Maximum atomic spin moment, maximum gap near the Fermi level, change in volume per atom and distance to the site's neighbours for point defects in crystals that contain oxygen

This table holds calculated maximum atomic spin moment, maximum gap near the Fermi level, change in volume per atom and distance to the site's neighbours of 9 point defects in crystals that contain oxygen. Method: r2SCAN, program: unnamed code.

| crystal | crystal structure | defect | max. spin moment of an atom (μB) | max. gap near the Fermi level (eV) | change in volume (%) | mean distance to neighbours (Å) |
|---|---|---|---|---|---|---|
| CaWO4 | I4_1/a | 25% Bi | 0.3 | 3.7 | 1.136 | 2.454 |
| BaBe3O4 | P-62c | F-doped, cell of 64 atoms | 0.0 | 3.8 | 0.477 | 1.805 |
| LaCO | C2/m | P-doped, cell of 24 atoms | 0.2 | 1.6 | 2.474 | 1.619 |
| HfO2 | Pbca | N-doped, cell of 48 atoms | 0.6 | 3.3 | 0.322 | 2.212 |
| Ba2LaRuO6 | P-1 | F-doped, cell of 40 atoms | 1.7 | 0.8 | 0.368 | 2.135 |
| In2O3 | Pbcn | N-doped, cell of 40 atoms | 0.7 | 1.2 | 0.507 | 2.257 |
| Ta2O5 | Cmmm | Pd-doped, cell of 28 atoms | 0.3 | 1.1 | -0.564 | 1.963 |
| LaYGeO5 | Pc | As-doped, cell of 32 atoms | 0.3 | 2.0 | 5.592 | 2.266 |
| MgZnSn2O6 | R3 | Cu-doped, cell of 40 atoms | 0.7 | 1.1 | -0.119 | 2.059 |

A smaller maximum atomic spin moment is mostly found in crystals whose maximum gap near the Fermi level is larger. The trend fails for CaWO4 with 25% Bi against P-doped LaCO. Maximum gap near the Fermi level: 3.7 eV and 1.6 eV. Maximum atomic spin moment: 0.3 μB and 0.2 μB. So CaWO4 with 25% Bi has the larger maximum gap near the Fermi level, yet its maximum atomic spin moment is larger.